## Crystals that contain silicon: formation energy, Poisson's ratio, mean nearest-neighbour distance and bulk modulus

The following table brings together 6 crystals that contain silicon, with formation energy, Poisson's ratio, mean nearest-neighbour distance and bulk modulus for each, as calculated with PET-OMat-S in the program UPET.

| crystal | structure | formation energy (eV/atom) | Poisson's ratio | mean nearest-neighbour distance (Å) | bulk modulus (GPa) |
|---|---|---|---|---|---|
| Hf4Ti3IrSi8 | Pm | −0.694 | 0.29 | 2.534 | 151.58 |
| La4Mn3FeSi4 | Pmm2 | −0.527 | 0.03 | 2.613 | 21.19 |
| NiPd3SiGe3 | Pm | −0.412 | 0.34 | 2.450 | 127.72 |
| TaNb2PdSi4 | Pm | −0.377 | 0.36 | 2.541 | 164.40 |
| CrCoSi | P6_3/mmc | −0.344 | 0.34 | 2.361 | 191.51 |
| Co4Mo4SiGe3 | P-43m | −0.088 | 0.34 | 2.419 | 174.50 |

La4Mn3FeSi4 has the lowest bulk modulus in the table (21.19 GPa), and CrCoSi the highest (191.51 GPa). There is a general trend linking the two properties. Crystals whose formation energy is higher mostly have a bulk modulus that is higher too. The trend does not always hold. La4Mn3FeSi4 has a higher formation energy than Hf4Ti3IrSi8 (−0.527 eV/atom against −0.694 eV/atom), yet its bulk modulus is lower: 21.19 GPa compared with 151.58 GPa.